Layer spacing, electron affinity and energy above the bulk of sheets that contain hafnium

Below are the layer spacing, electron affinity and energy above the bulk of 9 sheets that contain hafnium. The calculations used r2SCAN+D3(BJ) as implemented in VASP.

| crystal | form | layer spacing (Å) | electron affinity (eV) | energy above the bulk (J/m²) |
|---|---|---|---|---|
| HfPtS4 | 2 layers | 5.795 | 5.28 | 0.3 |
| ZrHf4S10 | 2 layers | 5.887 | 5.18 | 0.4 |
| HfS2 | 3 layers | 5.881 | 5.12 | 0.3 |
| HfTeSe | 5 layers | 6.495 | 4.81 | 0.4 |
| Hf2Se3S | 2 layers | 6.170 | 5.06 | 0.3 |
| HfTeS | 2 layers | 6.686 | 4.91 | 0.3 |
| ZrHfS4 | 2 layers | 5.882 | 5.25 | 0.4 |
| HfTiS4 | 2 layers | 5.809 | 5.62 | 0.4 |
| HfSn2S6 | 2 layers | 5.978 | 5.56 | 0.3 |

The electron affinity and the layer spacing tend to move in opposite directions: a larger electron affinity usually comes with a smaller layer spacing. HfSn2S6 and HfS2 go against this tendency. HfSn2S6 has the larger electron affinity (5.56 eV against 5.12 eV), yet its layer spacing is larger: 5.978 Å against 5.881 Å. Of all entries, HfTeS has the largest layer spacing (6.686 Å) and HfPtS4 the smallest layer spacing (5.795 Å).